The mean nearest-neighbour distance and maximum zone-centre phonon frequency without LO shift shown here for 7 crystals of space group Pmma were not measured but calculated, with PET-OMat-S as implemented in UPET 0.3.1.

| crystal | mean nearest-neighbour distance (Å) | max. phonon at Γ, no LO shift (cm⁻¹) |
|---|---|---|
| WSiO5 | 1.8319 | 813 |
| SiGe | 2.4056 | 469 |
| HfIrSi2 | 2.5493 | 400 |
| Pd2SiGe | 2.5558 | 286 |
| ZrNbCu2 | 2.6180 | 255 |
| InNi2Sb | 2.5843 | 254 |
| InPd2Sb | 2.7304 | 158 |

Among these crystals, InPd2Sb had the lowest maximum zone-centre phonon frequency without LO shift (158 cm⁻¹) and WSiO5 the highest (813 cm⁻¹). On the whole, the mean nearest-neighbour distance decreased as the maximum zone-centre phonon frequency without LO shift increased, so that crystals with a higher maximum zone-centre phonon frequency without LO shift mostly had a smaller mean nearest-neighbour distance. A comparison of ZrNbCu2 and InNi2Sb gave a contrary result: ZrNbCu2 had a higher maximum zone-centre phonon frequency without LO shift (255 cm⁻¹, against 254 cm⁻¹ for InNi2Sb), but its mean nearest-neighbour distance was larger (2.6180 Å, against 2.5843 Å).